Computed density of states near the Fermi level and formation energy for crystals of space group C2/m that contain germanium

The table below lists the density of states near the Fermi level and formation energy of 10 crystals of space group C2/m that contain germanium, calculated with PBEsol in VASP.

| crystal | DOS within 0.2 eV of the Fermi level (states/eV per atom) | formation energy (eV/atom) |
|---|---|---|
| BaNi2GeAs | 0.7 | -0.585 |
| MoSiGe | 0.1 | -0.406 |
| TaMoSi2Ge2 | 0.3 | -0.369 |
| WMo2Si2Ge4 | 0.2 | -0.281 |
| MnCoGe2 | 0.7 | -0.240 |
| Mg2Ge3 | 0.4 | -0.023 |
| Ga3Ge | 0.4 | 0.063 |
| GePb3 | 0.5 | 0.110 |
| Ge3Sn4 | 0.5 | 0.137 |
| Ge4C | 0.1 | 0.361 |

The highest formation energy in the table belongs to Ge4C (0.361 eV/atom), the lowest to BaNi2GeAs (-0.585 eV/atom). Sorting by density of states near the Fermi level does not sort the crystals by formation energy in any clear way, so the two seem unrelated in this table. Mean formation energy: -0.352 eV/atom for the 3 crystals that contain molybdenum, -0.025 eV/atom for all others. Some of these crystals exist only on paper, and calculations like these do not show which of them can be made.